# Calculated maximum shift of a host atom, defect formation energy and outward shift of the neighbours of point defects in crystals that contain beryllium

For 12 point defects in crystals that contain beryllium, the maximum shift of a host atom, defect formation energy and outward shift of the neighbours were determined by calculation. The method was PET-MAD-S 1.6 and the code was UPET.

```
crystal     crystal structure                                             defect  max. shift of a host atom (Å)  defect formation energy (eV)  mean outward shift of neighbours (Å)
BeSiN2                  I-42d                       Si vacancy, cell of 31 atoms                           0.67                          9.65                                  0.64
BeCd3Se2S2               Cmm2                Cd-on-Be antisite, cell of 32 atoms                           0.37                          0.52                                  0.35
Ca2Be4As3P                 Cm                        P vacancy, cell of 49 atoms                           0.37                          3.97                                  0.02
Be2Cd2TeS3               P3m1  Cd-on-Be antisite (site 1 of 2), cell of 32 atoms                           0.31                          0.19                                  0.25
ZnBe3SeO3                  Pm                       Zn vacancy, cell of 31 atoms                           0.24                          0.93                                  0.15
BeAu                    P2_13                Be-on-Au antisite, cell of 32 atoms                           0.17                          0.66                                  0.00
Be4CdCu                 F-43m                       Be vacancy, cell of 23 atoms                           0.10                          0.67                                  0.00
YTaBe2Si2               P-3m1                       Ta vacancy, cell of 23 atoms                           0.10                          2.24                                 -0.05
HfBe2                  P6/mmm                       Hf vacancy, cell of 35 atoms                           0.09                          5.32                                 -0.04
Be2AlGaIr4               R-3m                       Be vacancy, cell of 31 atoms                           0.05                          2.36                                  0.00
LiBe2             cubic Laves                       Li vacancy, cell of 47 atoms                           0.04                          2.09                                  0.00
Be                        hcp                       Be vacancy, cell of 35 atoms                           0.02                          1.02                                 -0.01
```

A larger maximum shift of a host atom is, for the most part, accompanied by a larger outward shift of the neighbours. One exception is the Ta vacancy in YTaBe2Si2 relative to the Li vacancy in LiBe2. The maximum shift of a host atom is 0.10 Å for the Ta vacancy in YTaBe2Si2 and 0.04 Å for the Li vacancy in LiBe2, but the outward shift of the neighbours of the Ta vacancy in YTaBe2Si2, -0.05 Å, is smaller than the 0.00 Å of the Li vacancy in LiBe2. The defects considered are neutral, with formation energies referenced to exchange of atoms with the elemental phases.